## Table of minimum direct gaps for crystals of space group R-3m

For 17 crystals of space group R-3m, I ran PBE+D3 calculations in CP2K and collected the minimum direct gaps in the table below. The mean atomic mass is given by the composition, so it does not come out of the calculations.

```
crystal   mean atomic mass (u)  minimum direct gap (eV)
CsRbF2                    64.1                      5.5
Cs2ClF                    80.1                      4.8
SrCaI2F2                  69.9                      4.0
CdCl2                     61.1                      3.5
NaLuS2                    65.5                      3.3
LaAgO2                    69.7                      3.3
KLuS2                     69.5                      3.1
LiAgF2                    38.2                      3.0
CsLaS2                    84.0                      2.6
NaAgCl2                   50.4                      2.5
NaAgBr2                   72.7                      2.2
Sr2NCl                    56.2                      1.9
Sr2IN                     79.0                      1.9
NaBiS2                    74.0                      1.5
MgGa2N2                   38.4                      1.5
K4HgAs2                   72.4                      0.9
Bi2Se2S                  121.6                      0.2
```

The minimum direct gap ranges from 0.2 eV for Bi2Se2S up to 5.5 eV for CsRbF2. I could not find a consistent link between the minimum direct gap and the mean atomic mass in these data. The mean minimum direct gap is 4.3 eV among the 4 crystals that contain fluorine and 2.2 eV among the others.